Table: band gap and ionisation energy for films with (11-20) faces

The table below lists the band gap and ionisation energy of 12 films with (11-20) faces, all calculated with PBE in GPAW.

```
crystal           crystal structure                    film  band gap (eV)  ionisation energy (eV)
LiHF2(11-20)                   R-3m                   6.1 Å            7.6                    8.46
Li2NbBiO6(11-20)                R-3                  10.5 Å            0.7                    7.08
LiBiO3(11-20)                  R-3c                   5.5 Å            0.3                    6.66
YAlO3(11-20)                      –  11 Å, O at the surface            4.0                    6.55
AlN(11-20)                 wurtzite                   7.8 Å            2.7                    5.64
CsMgHCl2(11-20)                   –   7 Å, H at the surface            4.2                    5.35
CrAuS2(11-20)                  R-3m                   7.1 Å            0.3                    5.22
MgSnN2(11-20)                  P3m1                   6.9 Å            0.4                    5.15
Al3SbAs2(11-20)                P3m1                   8.3 Å            0.9                    5.10
AlGaSbAs(11-20)                 R3m                   8.4 Å            0.9                    4.91
SiGeSn2(11-20)                 P3m1         8.6 Å, H-capped            0.9                    4.59
RbKH2(11-20)                   R-3m                   8.3 Å            2.4                    3.33
```

- We see no clear connection between the ionisation energy and the band gap here.
- If we split the table, the 3 crystals that contain hydrogen average 4.7 eV in band gap, and the remaining ones 1.2 eV.
- LiBiO3(11-20) and YAlO3(11-20) have nearly the same ionisation energy (6.66 eV and 6.55 eV), but clearly different band gaps (0.3 eV and 4.0 eV).